# Calculated distance to the site's neighbours and change in volume per atom for point defects in crystals that contain copper

The distance to the site's neighbours and change in volume per atom shown for these 19 point defects in crystals that contain copper come from PBE calculations run in VASP 6.6.1.

| crystal | crystal structure | defect | mean distance to neighbours (Å) | change in volume (%) |
|---|---|---|---|---|
| AlCuS2 | I-42d | I-doped, cell of 32 atoms | 2.996 | 3.4 |
| InCuAgPt | Pmmm | 12.5% Au | 2.904 | 0.8 |
| TiAl4Cu | I-4m2 | Pd-doped, cell of 24 atoms | 2.796 | 0.5 |
| Cu2Sb | P4/nmm | 25% Sn | 2.790 | −0.5 |
| CuAu2 | P-3m1 | Ni-doped, cell of 27 atoms | 2.770 | −0.3 |
| Cu2BiSb | P-6m2 | 25% Cd, −2% biaxial strain in the (0001) plane | 2.758 | −1.8 |
| TiZnNiCu | P4mm | 12.5% Fe | 2.749 | −0.4 |
| AlCu2Ag | P2/m | 12.5% Au | 2.729 | −0.1 |
| GaInCu2Se4 | I-4 | Hg-doped, cell of 32 atoms | 2.677 | 1.3 |
| Cu3Ag3N2 | P-4m2 | Pb-doped, cell of 32 atoms | 2.665 | 2.4 |
| CuTe2 | Pa-3 | Co-doped, cell of 24 atoms | 2.590 | −1.9 |
| LiCuAg6O4 | I222 | As-doped, cell of 24 atoms | 2.554 | 4.4 |
| Al3NiCu | P3m1 | 25% Co | 2.550 | −0.2 |
| BaGaCu2 | R-3m | 25% Ge | 2.519 | −0.7 |
| CuSbS2 | Pnma | 25% Zn | 2.367 | 1.1 |
| Co2CuS4 | spinel | 12.5% P | 2.265 | −0.2 |
| LiCuOs2O6 | R32 | Sn-doped, cell of 40 atoms | 2.077 | 1.7 |
| InCu3O2 | P2 | 12.5% N | 1.841 | −6.5 |
| Cu2SeO | P-4m2 | 12.5% H, −1.6% biaxial strain in the (001) plane | 1.790 | −0.3 |

The distance to the site's neighbours and the change in volume per atom vary here without a clear connection. As-doped LiCuAg6O4 has the largest change in volume per atom in the table (4.4 %). The smallest belongs to InCu3O2 with 12.5% N (−6.5 %).